Calculations with PBEsol in VASP 6.6.1 give the maximum gap near the Fermi level and defect formation energy listed below for 12 point defects in crystals that contain aluminium.

| crystal | crystal structure | defect | max. gap near the Fermi level (eV) | defect formation energy (eV) |
|---|---|---|---|---|
| RbKAl2F8 | Cmmm | Al vacancy, cell of 23 atoms | 5.214 | 16.47 |
| AlGaO3 | R32 | Al vacancy, cell of 39 atoms | 3.800 | 12.22 |
| Sc2AlInN4 | R-3m | Sc vacancy, cell of 31 atoms | 1.529 | 9.00 |
| AlP | Imm2 | P-on-Al antisite, −1% biaxial strain in the (110) plane, cell of 32 atoms | 0.897 | 4.01 |
| YAl6GaIn4N12 | P1 | N vacancy (site 2 of 12), cell of 23 atoms | 1.664 | 3.80 |
| AlGaIn6N8 | P3m1 | N interstitial, cell of 33 atoms | 0.485 | 3.61 |
| Y3Al2GaIn2N8 | Cm | N vacancy (next to 2 Al, 1 Ga and 3 Y), cell of 31 atoms | 0.598 | 3.28 |
| Al2SeS | – | Se vacancy, sheet, cell of 35 atoms | 1.363 | 2.71 |
| Ga3AlN4 | P3m1 | Li interstitial, +3% biaxial strain in the (0001) plane, cell of 33 atoms | 1.938 | 2.32 |
| ScAlCu2O4 | C2/m | Al-on-Sc antisite, cell of 32 atoms | 1.969 | 1.14 |
| NaLiAl2O4 | C2/m | Na-on-Li antisite, cell of 32 atoms | 5.562 | 0.79 |
| Al3Ga2BN6 | P31m | Al-on-Ga antisite, cell of 36 atoms | 3.494 | -1.66 |

Among these crystals, the maximum gap near the Fermi level of the Na-on-Li antisite in NaLiAl2O4 is the largest, at 5.562 eV. That of the N interstitial in AlGaIn6N8 is the smallest, at 0.485 eV. In this set of crystals, the maximum gap near the Fermi level does not follow the defect formation energy in any recognizable way. Separating the 4 crystals that contain indium from the rest gives a mean maximum gap near the Fermi level of 1.069 eV for the former and 3.030 eV for the latter.

All defects considered are neutral. Their energies are given for atoms exchanged with the pure elements.